# Table of minimum optical phonon frequency and mean nearest-neighbour distance for crystals of space group P6_3/mmc

The table below gives the minimum optical phonon frequency and mean nearest-neighbour distance of 10 crystals of space group P6_3/mmc, calculated with SevenNet-0 in SevenNet. One column is not a result of the calculations at all: the mean atomic mass is given by the formula.

```
crystal     min. optical phonon at Γ (cm⁻¹)  mean atomic mass (u)  mean nearest-neighbour distance (Å)
TiHI                                  -60.1                  58.6                                 2.10
ScInS3                                 39.5                  51.2                                 2.56
Nb2GeC                                 64.3                  67.6                                 2.35
CsTaTe3                               -38.5                 139.3                                 3.07
ScInO3                                 66.9                  41.6                                 2.11
MgO                                   271.3                  20.2                                 2.03
Na3P                                   84.5                  25.0                                 2.91
ScInSe3                                31.1                  79.3                                 2.69
Ba3CaNb2O9                           -104.1                  52.1                                 2.19
Sn                                     26.8                 118.7                                 2.88
```

The highest minimum optical phonon frequency in the table belongs to MgO, at 271.3 cm⁻¹, and the lowest to Ba3CaNb2O9, at -104.1 cm⁻¹. Here minimum optical phonon frequency and mean atomic mass tend to go in opposite directions: where the minimum optical phonon frequency is higher, the mean atomic mass is mostly lower.

The tendency does not hold everywhere. Take ScInSe3 and Ba3CaNb2O9: ScInSe3 has the higher minimum optical phonon frequency, 31.1 cm⁻¹ against -104.1 cm⁻¹, but its mean atomic mass of 79.3 u is higher than the 52.1 u of Ba3CaNb2O9. Consider ScInO3 66.9 cm⁻¹, ScInS3 39.5 cm⁻¹, ScInSe3 31.1 cm⁻¹. One element is replaced by the next one down its group each time, and each time the minimum optical phonon frequency goes down. If a negative number appears among the phonon frequencies below, it represents an imaginary frequency, and that signals that the structure is not stable in this form.